Calculations with PBE in FLEUR gave degrees of spin polarisation near the Fermi level for 15 crystals that contain nickel. The table collects the results. Before these calculations, all structures were relaxed with PBEsol. Unlike the other columns, the mean atomic mass follows directly from the formula.

```json
[
  {"crystal": "InCoNi", "structure": "P3m1", "degree of spin polarisation (%)": 45.3, "mean atomic mass (u)": 77.48},
  {"crystal": "Ni3Pd", "structure": "Fm-3m", "degree of spin polarisation (%)": 56.5, "mean atomic mass (u)": 70.62},
  {"crystal": "Mn5Co4Ni", "structure": "P4/mmm", "degree of spin polarisation (%)": 63.8, "mean atomic mass (u)": 56.91},
  {"crystal": "AlCoNiIr", "structure": "Pmmm", "degree of spin polarisation (%)": 28.8, "mean atomic mass (u)": 84.21},
  {"crystal": "Fe2CoNi", "structure": "Cmcm", "degree of spin polarisation (%)": 62.5, "mean atomic mass (u)": 57.33},
  {"crystal": "Ni2Cu2Ir", "structure": "I4/mmm", "degree of spin polarisation (%)": 47.7, "mean atomic mass (u)": 87.34},
  {"crystal": "CrNiSe2", "structure": "P-3m1", "degree of spin polarisation (%)": 52.6, "mean atomic mass (u)": 67.16},
  {"crystal": "NiIrRuGe", "structure": "P4mm", "degree of spin polarisation (%)": 16.8, "mean atomic mass (u)": 106.15},
  {"crystal": "Fe2CoNiB2", "structure": "Cm", "degree of spin polarisation (%)": 42.2, "mean atomic mass (u)": 41.82},
  {"crystal": "Co2NiRu", "structure": "P3m1", "degree of spin polarisation (%)": 28.7, "mean atomic mass (u)": 69.41},
  {"crystal": "In2Co3Ni", "structure": "Amm2", "degree of spin polarisation (%)": 65.6, "mean atomic mass (u)": 77.52},
  {"crystal": "DyFeNi4", "structure": "P-6m2", "degree of spin polarisation (%)": 71.2, "mean atomic mass (u)": 75.52},
  {"crystal": "Mn3NiAs", "structure": "P4/mmm", "degree of spin polarisation (%)": 48.9, "mean atomic mass (u)": 59.69},
  {"crystal": "CrNiAs", "structure": "P-62m", "degree of spin polarisation (%)": 50.0, "mean atomic mass (u)": 61.87},
  {"crystal": "FeNiB", "structure": "Ima2", "degree of spin polarisation (%)": 34.4, "mean atomic mass (u)": 41.78}
]
```

No clear link between the degree of spin polarisation near the Fermi level and the mean atomic mass appears in these data. The mean degree of spin polarisation near the Fermi level is 31.1 % for crystals that contain iridium. There are 3 of them. The remaining crystals average 51.8 %.

These results say nothing about whether each crystal can be synthesized. Some of the crystals exist only on paper.